Distance to the site's neighbours, change in volume per atom and density of states near the Fermi level of point defects in crystals that contain cadmium

The table holds calculated distance to the site's neighbours, change in volume per atom and density of states near the Fermi level for 16 point defects in crystals that contain cadmium. The method was r2SCAN, and the program was VASP 6.6.1.

\begin{tabular}{lrrrrr}
\hline
crystal & crystal structure & defect & mean distance to neighbours (Å) & change in volume (\%) & DOS within 0.4 eV of the Fermi level (states/eV per atom) \\
\hline
Be4CdAu3 & R3 & 6.25\% Zn & 2.838 & 1.8 & 0.19 \\
Mg4CdAg5 & P4/mmm & 25\% In & 2.970 & 2.6 & 0.25 \\
CdSn2As2 & R-3m & 25\% Mg & 2.865 & -0.6 & 0.26 \\
CdAg & CsCl type & 6.25\% Li & 2.888 & -0.5 & 0.25 \\
SrInCdSb2 & P3m1 & 16.7\% Sn & 2.915 & -0.7 & 0.26 \\
Nb2Cd3P4 & P-43m & Mg-doped, cell of 36 atoms & 2.496 & -0.3 & 0.55 \\
CdSiTeC & R3m & In-doped, cell of 28 atoms & 2.231 & -0.2 & 0.18 \\
LiLaCdP2 & Pmmm & 16.7\% Ga & 2.753 & -0.7 & 0.25 \\
CdSnB4 & Pmmm & 12.5\% As & 2.736 & 1.1 & 0.26 \\
CdPd5Se & P4/mmm & 5\% Pt & 2.809 & 0.0 & 0.34 \\
Zn2CdCuO4 & P3m1 & 6.25\% F & 2.250 & 0.9 & 0.23 \\
CdPd5As & P4/mmm & Si-doped, cell of 28 atoms & 2.443 & -0.8 & 0.37 \\
SrCd & CsCl type & 3.7\% Zr & 3.120 & -2.1 & 0.69 \\
CaCd3O4 & P4/mmm & 8.33\% Sb & 2.343 & 2.1 & 0.06 \\
Cd & hcp & 6.25\% Ag, +2\% biaxial strain in the (0001) plane & 3.085 & -5.0 & 0.31 \\
CaLaCd2 & Heusler & 25\% Sc & 3.196 & -2.4 & 0.71 \\
\hline
\end{tabular}

CaLaCd2 with 25% Sc has the highest density of states near the Fermi level in the table, 0.71 states/eV per atom. The lowest density of states near the Fermi level belongs to CaCd3O4 with 8.33% Sb, with 0.06 states/eV per atom. The change in volume per atom and the density of states near the Fermi level mostly move in opposite ways. A crystal with a larger change in volume per atom usually has a lower density of states near the Fermi level. CdPd5Se with 5% Pt has a larger change in volume per atom than LiLaCdP2 with 16.7% Ga (0.0 % against -0.7 %). Yet its density of states near the Fermi level is higher: 0.34 states/eV per atom against 0.25 states/eV per atom.